### Crystals that contain germanium and their effective electron mass and minimum direct gap

The calculations cover 15 crystals that contain germanium. They were run with PBEsol in CP2K 2026.2. The table collects the resulting effective electron mass and minimum direct gap. The atomic positions and cells had already been relaxed with PBE. Keep one limit in mind. Such calculations cannot show that every crystal here can be made. Some have only been described on paper.

| crystal | structure | electron mass (mₑ) | minimum direct gap (eV) |
|---|---|---|---|
| HfGeO4 | I4_1md | 0.3 | 1.70 |
| Sc2SiGeO7 | Cm | 2.3 | 4.42 |
| Ge2Sn3O10 | Cmmm | 0.1 | 0.46 |
| Ge3N4 | P31c | 0.2 | 2.07 |
| Si7GeC8 | R3m | 0.4 | 2.70 |
| MgZnGe2O6 | R3 | 0.2 | 2.65 |
| Si13Ge3 | Cm | 0.3 | 0.86 |
| Hf2SiGeO8 | I-4 | 1.2 | 4.47 |
| HfSiGeO6 | P2 | 0.7 | 4.42 |
| YInSiGeO7 | P1 | 0.4 | 2.98 |
| SiGeO4 | Cm | 0.6 | 4.24 |
| Si2GeO6 | C222 | 0.5 | 4.41 |
| SiGeSnO6 | P2 | 0.5 | 2.71 |
| Si2GeO6 | C2 | 0.5 | 4.67 |
| ZrSiGeO6 | P2 | 0.8 | 4.53 |

The effective electron mass and the minimum direct gap tend to go together. A larger effective electron mass mostly comes with a larger minimum direct gap. Sc2SiGeO7 and Si2GeO6 (C2) do not fit the tendency. Sc2SiGeO7 has a larger effective electron mass (2.3 mₑ, against 0.5 mₑ for Si2GeO6 (C2)). Its minimum direct gap is smaller all the same (4.42 eV, against 4.67 eV). The 11 crystals that contain silicon have a mean minimum direct gap of 3.67 eV. The others have a mean of 1.72 eV.